The density of states near the Fermi level, degree of spin polarisation near the Fermi level and maximum atomic spin moment given here for 12 crystals that contain silver were obtained by calculation, with PBEsol as the method and VASP as the code.

| crystal | structure | DOS within 0.2 eV of the Fermi level (states/eV per atom) | degree of spin polarisation (%) | max. spin moment of an atom (μB) |
|---|---|---|---|---|
| Co2Ni2Ag | R-3m | 1.23 | 74 | 1.687 |
| CoAg | CsCl type | 1.11 | 74 | 1.655 |
| Co2AgSn | F-43m | 1.40 | 72 | 1.521 |
| Co2CuAg | P2/m | 1.06 | 70 | 1.668 |
| CoCu3Ag | I4mm | 0.68 | 60 | 1.571 |
| TbCoAgB2 | I-4m2 | 1.50 | 50 | 5.892 |
| LaMn2Ag3 | P6/mmm | 0.83 | 43 | 3.560 |
| Co2AgRh | P3m1 | 0.78 | 24 | 1.770 |
| TiCrAgS4 | P2/m | 0.20 | 20 | 2.644 |
| TiAl4Ag2Mo | P4/mmm | 0.59 | 16 | 0.932 |
| TiAg | CsCl type | 0.93 | 2 | 0.701 |
| Fe2Co4AgSi | R-3m | 0.44 | 0 | 2.651 |

Looking at the density of states near the Fermi level column, TbCoAgB2 stands at the top with 1.50 states/eV per atom, whereas TiCrAgS4, at 0.20 states/eV per atom, has the lowest density of states near the Fermi level of the table. As a broad tendency, the crystals with a higher density of states near the Fermi level are also the ones with a higher degree of spin polarisation near the Fermi level, though not in every case.

One exception is TbCoAgB2 compared with CoAg. Although the density of states near the Fermi level of TbCoAgB2 is higher, at 1.50 states/eV per atom against 1.11 states/eV per atom, its degree of spin polarisation near the Fermi level of 50 % is lower than the 74 % of CoAg. Another case that does not follow the tendency involves TiAg and CoCu3Ag. The density of states near the Fermi level of TiAg is higher (0.93 states/eV per atom against 0.68 states/eV per atom), but its degree of spin polarisation near the Fermi level of 2 % is lower than that of CoCu3Ag, which is 60 %. The 3 crystals that contain titanium have a mean density of states near the Fermi level of 0.57 states/eV per atom, while the remaining crystals average 1.00 states/eV per atom.

Whether every crystal listed here can actually be made is not something these calculations reveal, and some are known only as hypothetical structures.